## Crystals that contain germanium: calculated effective hole mass and band gap

Using SIESTA with PBE, effective hole mass and band gap were calculated for 8 crystals that contain germanium. The table gives the results. The crystal structures were relaxed beforehand with r2SCAN.

| crystal | structure | hole mass (mₑ) | band gap (eV) |
|---|---|---|---|
| Si14GeSn | Cm | 0.217 | 0.297 |
| Si9Ge2Sn | Cm | 0.195 | 0.346 |
| HfSi2GeO8 | Pmmm | 1.730 | 1.577 |
| TiGe3O8 | C2/m | 1.438 | 1.617 |
| Hf3Ge3N8 | C2 | 0.913 | 1.774 |
| Si2GeSnO8 | Pmmm | 1.438 | 2.239 |
| MgGeN2 | R-3m | 0.681 | 2.418 |
| ScTaGe2O6 | Amm2 | 0.842 | 2.931 |

Between Si14GeSn (0.297 eV) and ScTaGe2O6 (2.931 eV) lies the whole spread of band gap in this table. No clear relation between band gap and effective hole mass shows up in this table. Splitting the table, the 3 crystals that contain tin give a mean band gap of 0.961 eV, and the remaining ones 2.063 eV. Band gaps from PBE tend to be smaller than measured.